# Electron affinity and ionisation energy of films with (100) faces that contain sulfur

This table gives calculated values of the electron affinity and ionisation energy for 13 films with (100) faces that contain sulfur. All calculations were carried out with PBEsol in VASP.

```
crystal          crystal structure                    film  electron affinity (eV)  ionisation energy (eV)
Cs2LiVS4(100)                 Fddd                   5.8 Å                    3.61                     3.6
CsAg3S2(100)                  C2/m                  14.6 Å                    3.56                     4.0
LaAgSO(100)                 P4/nmm                   8.1 Å                    2.82                     4.1
GePbSeS(100)                Pmn2_1                   8.0 Å                    3.79                     4.6
PbS2(100)                   I4/mcm                   6.1 Å                    4.75                     4.8
Cd2PbS3(100)                  Imm2                   4.2 Å                    3.13                     5.6
GaInS2(100)                 Pmn2_1                   7.6 Å                    4.73                     5.8
Zn5SeS4(100)                  Imm2                   5.7 Å                    3.69                     5.9
Zn3SeS2(100)                  Imm2                   7.7 Å                    3.64                     5.9
MgZn4S5(100)                   I-4                  12.8 Å                    4.40                     6.1
Ta3P3S2O13(100)                  –  10 Å, S at the surface                    4.81                     6.2
Zr2SO3(100)                      –  10 Å, S at the surface                    5.24                     6.6
CdSO4(100)                  Pmn2_1                  16.3 Å                    4.71                     7.7
```

Zr2SO3(100) has the largest electron affinity in the table, at 5.24 eV, whereas the smallest electron affinity belongs to LaAgSO(100), at 2.82 eV. Crystals with a larger electron affinity tend to have a higher ionisation energy as well, although the trend is not perfect. The trend does not hold everywhere. Compare PbS2(100) and Zn5SeS4(100), with an electron affinity of 4.75 eV and 3.69 eV respectively. Although PbS2(100) has the larger electron affinity, its ionisation energy of 4.8 eV is lower than the 5.9 eV found for Zn5SeS4(100). With an electron affinity of 4.73 eV, GaInS2(100) is very close to CdSO4(100) (4.71 eV), but the ionisation energy differs markedly between the two (5.8 eV against 7.7 eV).